Calculations with PBE+D3(BJ), performed in GPAW, yield the band gap and formation energy of the 15 crystals that contain bromine listed below. The mean atomic mass is determined by the formula alone and requires no calculation.

| crystal | mean atomic mass (u) | band gap (eV) | formation energy (eV/atom) |
|---|---|---|---|
| WSbBr (P-6m2) | 129 | 0.000 | 0.2875 |
| NbSbBr (P3m1) | 98 | 0.000 | −0.3863 |
| TaPBr (P-6m2) | 97 | 0.000 | −0.3404 |
| TaBrN (P3m1) | 92 | 0.000 | −0.4983 |
| GaSbBr (P-3m1) | 90 | 0.000 | −0.1873 |
| YTaBr7Cl (P1) | 86 | 1.464 | −1.5413 |
| VSbAs2Br2 (P-6m2) | 80 | 0.000 | −0.1953 |
| WMoBr2N2 (P-6m2) | 78 | 0.000 | 0.2482 |
| Rb5PBr2 (P4/mmm) | 77 | 0.428 | −0.9180 |
| TiBr4 (P2/c) | 73 | 1.684 | −1.4099 |
| HfTiBr5Cl3 (P1) | 73 | 1.688 | −1.6350 |
| Zn4P2IBr (P3m1) | 66 | 0.147 | −0.3752 |
| Zr2Br3Cl5 (P1) | 60 | 3.060 | −1.8363 |
| ScCuBr2Cl2 (Cm) | 57 | 0.673 | −1.4926 |
| Ti2Br3Cl5 (P1) | 51 | 1.980 | −1.5757 |

The 5 crystals that contain chlorine have a mean band gap of 1.773 eV. For the remaining crystals the mean is 0.226 eV. A larger band gap goes, as a rule, with a lower formation energy. An exception is Zn4P2IBr compared with TaBrN. Although Zn4P2IBr has the larger band gap, 0.147 eV against 0.000 eV, its formation energy of −0.3752 eV/atom is higher than the −0.4983 eV/atom of TaBrN.